### Density and bulk modulus of crystals that contain tungsten

The density and bulk modulus of 12 crystals that contain tungsten were calculated with UPET 0.3.1 at the PET-MAD-S 1.6 level and are collected in the table.

```
crystal    structure  density (g/cm³)  bulk modulus (GPa)
W3MoSi7Ge         Cm            9.378               196.3
ZrWN2            P-6           10.687               282.3
WSe3       ReO3 type            5.977                79.6
NbW3            Cmmm           16.267               199.4
ZrTaW2Si8       C222            8.414               166.6
W3GeO8          Pmmm            9.738               267.4
NbW2CN2        P-6m2           13.162               283.0
Ti3Ru2W       P4/mmm            9.767               170.2
Li6WSnS8       P-42m            2.282                10.1
TiWBi2O8          C2            8.377               111.8
GaW4Te8        F-43m            9.276                76.3
Ti2WMoO8          Cm            5.708               169.8
```

Crystals with a higher density tend to have a higher bulk modulus as well. One exception is GaW4Te8, whose density of 9.276 g/cm³ is higher than the 5.708 g/cm³ of Ti2WMoO8, whilst its bulk modulus, 76.3 GPa, is lower than 169.8 GPa. NbW3 and ZrWN2 are a further exception: NbW3 has the higher density (16.267 g/cm³ against 10.687 g/cm³), yet its bulk modulus is lower (199.4 GPa against 282.3 GPa). W3MoSi7Ge and GaW4Te8 are close in density, 9.378 g/cm³ against 9.276 g/cm³, but not in bulk modulus, 196.3 GPa against 76.3 GPa. Of these crystals, NbW2CN2 has the highest bulk modulus, at 283.0 GPa, whilst Li6WSnS8 has the lowest bulk modulus, at 10.1 GPa.